Using HSEsol as implemented in the unnamed code, we computed the volume per atom and density of 12 crystals that contain nitrogen. The table below summarizes these values. The mean atomic mass listed here is fixed by the formula and is therefore not an outcome of the calculations.

<table>
<tr><th>crystal</th><th>structure</th><th>volume per atom (Å³)</th><th>density (g/cm³)</th><th>mean atomic mass (u)</th></tr>
<tr><td>NbN</td><td>WC type</td><td>10.50</td><td>8.46</td><td>53.46</td></tr>
<tr><td>Cu3N</td><td>ReO3 type</td><td>13.42</td><td>6.33</td><td>51.16</td></tr>
<tr><td>Nb4CN2</td><td>I-4m2</td><td>11.73</td><td>8.33</td><td>58.81</td></tr>
<tr><td>B5As2PN2</td><td>R3m</td><td>9.89</td><td>4.41</td><td>26.29</td></tr>
<tr><td>Ti2AlN</td><td>P6_3/mmc</td><td>12.66</td><td>4.48</td><td>34.18</td></tr>
<tr><td>TaNb4C2N3</td><td>P-6m2</td><td>10.75</td><td>9.55</td><td>61.86</td></tr>
<tr><td>Al5As2PN2</td><td>R3m</td><td>16.67</td><td>3.42</td><td>34.37</td></tr>
<tr><td>Ta2NbRuN4</td><td>Pmm2</td><td>10.43</td><td>12.18</td><td>76.49</td></tr>
<tr><td>Nb4WC2N3</td><td>P-6m2</td><td>10.54</td><td>9.79</td><td>62.15</td></tr>
<tr><td>Ti4CN2</td><td>I-4m2</td><td>10.61</td><td>5.18</td><td>33.07</td></tr>
<tr><td>Hf4CN2</td><td>I-4m2</td><td>13.29</td><td>13.46</td><td>107.71</td></tr>
<tr><td>Mg2ZnC3N6</td><td>C2/m</td><td>10.58</td><td>3.06</td><td>19.51</td></tr>
</table>

No clear connection between the volume per atom and the density emerges from these values. To obtain the density in g/cm³, the mean atomic mass in u is divided by the volume per atom in Å³, and the result is multiplied by 1.6605. Among these crystals, Al5As2PN2 has the largest volume per atom at 16.67 Å³, while B5As2PN2 has the smallest at 9.89 Å³. With an almost equal volume per atom, 10.50 Å³ for NbN and 10.58 Å³ for Mg2ZnC3N6, the two crystals still differ clearly in their density: 8.46 g/cm³ against 3.06 g/cm³.